Calculations with PBE+D3(BJ) in Quantum ESPRESSO give the minimum direct gaps of 10 crystals of two elements, collected in the table. These calculations start from structures relaxed with r2SCAN. Mean atomic masses follow from the composition and are not outputs of the calculations.

```
crystal             minimum direct gap (eV)  mean atomic mass (u)
InP (wurtzite)                          0.6                 72.90
GaAs (zinc blende)                      0.5                 72.32
K3Sb (P6_3/mmc)                         0.5                 59.76
CdP2 (P4_32_12)                         1.6                 58.12
CdP2 (Pna2_1)                           1.7                 58.12
Na3Sb (P6_3/mmc)                        0.5                 47.68
AlN (zinc blende)                       4.2                 20.49
SiC (P3m1)                              3.1                 20.05
B6P (R-3m)                              2.5                 13.69
LiF (rock salt)                         9.3                 12.97
```

- A larger minimum direct gap mostly goes with a lower mean atomic mass.
- Compared with K3Sb, InP has a larger minimum direct gap, 0.6 eV against 0.5 eV, and nevertheless a higher mean atomic mass, 72.90 u against 59.76 u.
- The comparison of AlN with B6P shows the same kind of deviation, as AlN has a larger minimum direct gap, 4.2 eV compared with 2.5 eV, and nevertheless a higher mean atomic mass, 20.49 u compared with 13.69 u.